Table of density of states near the Fermi level and Fermi velocity for crystals of two elements

The following table holds calculated values. It gives the density of states near the Fermi level and Fermi velocity for 11 crystals of two elements. The calculations used PBEsol in the unnamed code. The crystal structures had been relaxed beforehand with a different method, PBE. Mean atomic mass comes directly from the formula. The calculations do not produce it.

| crystal | DOS within 0.2 eV of the Fermi level (states/eV per atom) | mean Fermi velocity (×10⁵ m/s) | mean atomic mass (u) |
|---|---|---|---|
| Ni3Ir (R-3m) | 1.802 | 2.306 | 92.1 |
| Ni2Cu (I4/mmm) | 1.464 | 2.187 | 60.3 |
| Cd2Bi (P6/mmm) | 0.491 | 9.327 | 144.6 |
| IrRu3 (R-3m) | 1.018 | 6.055 | 123.9 |
| Co3Ir (R-3m) | 1.340 | 2.850 | 92.3 |
| Cd2Bi (Fmmm) | 0.456 | 9.577 | 144.6 |
| Co2Cu (I4/mmm) | 0.964 | 3.358 | 60.5 |
| Fe2Ni (I4/mmm) | 0.821 | 3.559 | 56.8 |
| CuPt2 (I4/mmm) | 1.216 | 3.490 | 151.2 |
| CuIr2 (I4/mmm) | 1.007 | 3.593 | 149.3 |
| Cu3Ir (R-3m) | 0.601 | 4.580 | 95.7 |

Among these crystals, the Fermi velocity is highest for Cd2Bi (Fmmm) (9.577 ×10⁵ m/s). It is lowest for Ni2Cu (2.187 ×10⁵ m/s). As a rule, a higher density of states near the Fermi level goes with a lower Fermi velocity in this table.

IrRu3 and Fe2Ni form an exception. IrRu3 has the higher density of states near the Fermi level of the two, with 1.018 states/eV per atom against 0.821 states/eV per atom. Its Fermi velocity, however, is higher, with 6.055 ×10⁵ m/s against 3.559 ×10⁵ m/s. The 3 crystals that contain nickel have a mean Fermi velocity of 2.684 ×10⁵ m/s. The remaining crystals have a mean of 5.354 ×10⁵ m/s.